# Computed band gap and maximum atomic spin moment of crystals of space group R-3

This table holds band gap and maximum atomic spin moment of 8 crystals of space group R-3. None of it is measured. I calculated everything with LDA in GPAW 26.7.0. I relaxed all crystal structures with rev-vdW-DF2 before these calculations. The mean atomic mass is not computed. I derived it from the formula.

<table>
<tr><th>crystal</th><th>band gap (eV)</th><th>max. spin moment of an atom (μB)</th><th>mean atomic mass (u)</th></tr>
<tr><td>CrCl3</td><td>1.371</td><td>2.7</td><td>39.59</td></tr>
<tr><td>CrBr3</td><td>1.129</td><td>2.7</td><td>72.93</td></tr>
<tr><td>CrSiTe3</td><td>0.365</td><td>2.8</td><td>92.58</td></tr>
<tr><td>Na2ReI6</td><td>0.336</td><td>2.0</td><td>110.40</td></tr>
<tr><td>Ag2ReCl6</td><td>0.238</td><td>2.0</td><td>68.29</td></tr>
<tr><td>TiCl3</td><td>0.000</td><td>0.7</td><td>38.55</td></tr>
<tr><td>CrSnTe3</td><td>0.000</td><td>2.8</td><td>110.70</td></tr>
<tr><td>FeBr3</td><td>0.000</td><td>3.6</td><td>73.89</td></tr>
</table>

The mean atomic mass does not track the band gap here, as far as I can see. Averaged over the 4 crystals that contain chromium, the band gap is 0.716 eV. For the others it is 0.144 eV.

Measured band gaps are usually larger than those from LDA.